# Maximum gap near the Fermi level, distance to the site's neighbours and maximum atomic spin moment for a set of point defects in crystals that contain sulfur

In this table, 7 point defects in crystals that contain sulfur appear with their maximum gap near the Fermi level, distance to the site's neighbours and maximum atomic spin moment. None of the numbers were measured. All were calculated with PBEsol in the unnamed plane-wave code.

<table>
<tr><th>crystal</th><th>crystal structure</th><th>defect</th><th>max. gap near the Fermi level (eV)</th><th>mean distance to neighbours (Å)</th><th>max. spin moment of an atom (μB)</th></tr>
<tr><td>Lu4S5O</td><td>C2</td><td>20% As</td><td>0.84</td><td>2.8420</td><td>0.33</td></tr>
<tr><td>Li3BiS3</td><td>R3c</td><td>25% Pb</td><td>2.15</td><td>2.6264</td><td>0.10</td></tr>
<tr><td>SiS2</td><td>–</td><td>4.17% Ga, sheet</td><td>1.16</td><td>2.4159</td><td>0.11</td></tr>
<tr><td>CdS</td><td>wurtzite</td><td>25% Ti</td><td>1.32</td><td>2.4214</td><td>1.38</td></tr>
<tr><td>BaAl2Se2S2</td><td>Cccm</td><td>25% As</td><td>2.42</td><td>2.4525</td><td>0.37</td></tr>
<tr><td>InBiS3</td><td>–</td><td>Sn-doped, sheet, cell of 35 atoms</td><td>0.95</td><td>2.7308</td><td>0.16</td></tr>
<tr><td>La3SO3</td><td>R-3</td><td>As-doped, cell of 28 atoms</td><td>0.76</td><td>3.0273</td><td>0.02</td></tr>
</table>

As a tendency, maximum gap near the Fermi level drops as distance to the site's neighbours grows. Entries with a larger distance to the site's neighbours generally show a smaller maximum gap near the Fermi level. Against this tendency, Li3BiS3 with 25% Pb has a larger distance to the site's neighbours than SiS2 with 4.17% Ga (2.6264 Å against 2.4159 Å) but a larger maximum gap near the Fermi level (2.15 eV against 1.16 eV). Of all entries, BaAl2Se2S2 with 25% As has the largest maximum gap near the Fermi level (2.42 eV) and As-doped La3SO3 the smallest (0.76 eV).